### Density of states near the Fermi level and change in volume per atom of point defects in crystals that contain lithium

We run r2SCAN calculations in GPAW on 12 point defects in crystals that contain lithium and collect their density of states near the Fermi level and change in volume per atom in the table below.

```
crystal	crystal structure	defect	DOS within 0.4 eV of the Fermi level (states/eV per atom)	change in volume (%)
LiAlSi	P4/nmm	25% Cd	0.2	2.46
LiPt2	cubic Laves	25% Bi	0.5	4.07
Li2CdAu	Heusler	12.5% Hg	0.3	0.95
LiCo6P4	P-6m2	12.5% Te	0.6	5.31
Li2AgSn	F-43m	Au-doped, cell of 32 atoms	0.3	-0.36
Li2Ga	Cmcm	Hg-doped, cell of 36 atoms	0.2	1.15
Li	bcc	Zr-doped, cell of 54 atoms	0.5	-1.05
Li2GaRh	F-43m	Pd-doped, cell of 32 atoms	0.3	0.70
LiMgPdSn	F-43m	25% In	0.2	1.82
LiGa2Ni	Heusler	Cu-doped, cell of 32 atoms	0.2	0.91
LiC6	P6/mmm	8.33% B	0.1	4.42
Li6AlCu	P-6m2	5.56% Ag	0.3	-1.81
```

Knowing the change in volume per atom of a crystal here tells us little about its density of states near the Fermi level. Of all these crystals, Li6AlCu with 5.56% Ag shows the smallest change in volume per atom at -1.81 %, while LiCo6P4 with 12.5% Te reaches 5.31 %, the largest change in volume per atom here.